Below are volume per atom and density for 10 crystals of space group P6_3/mmc. These are calculated values, obtained with SevenNet-0 in SevenNet. Mean atomic masses are given from the formula and are not calculation results.

```
crystal	volume per atom (Å³)	density (g/cm³)	mean atomic mass (u)
CaMg2	28.39	1.73	30
VHI	23.22	4.26	60
YVO3	13.23	4.71	38
V3Ga	14.16	6.52	56
AgC	14.80	6.73	60
InAgO2	15.43	6.85	64
TiMn2	12.68	6.89	53
Zn3Cu	13.76	7.84	65
NbMn2	13.25	8.47	68
Ni2Ge	11.85	8.87	63
```

The volume per atom ranges from 11.85 Å³ for Ni2Ge to 28.39 Å³ for CaMg2. Crystals with a larger volume per atom mostly have a lower density.

An exception: InAgO2 has a larger volume per atom than YVO3 (15.43 Å³ against 13.23 Å³), yet its density of 6.85 g/cm³ is higher than the 4.71 g/cm³ of YVO3. InAgO2 is denser than YVO3 even though its volume per atom is larger. This is because its atoms are heavier on average, at 64 u against 38 u. Compare YVO3 (volume per atom 13.23 Å³, density 4.71 g/cm³) with NbMn2 (volume per atom 13.25 Å³, density 8.47 g/cm³). The volumes per atom are close, the densities clearly differ.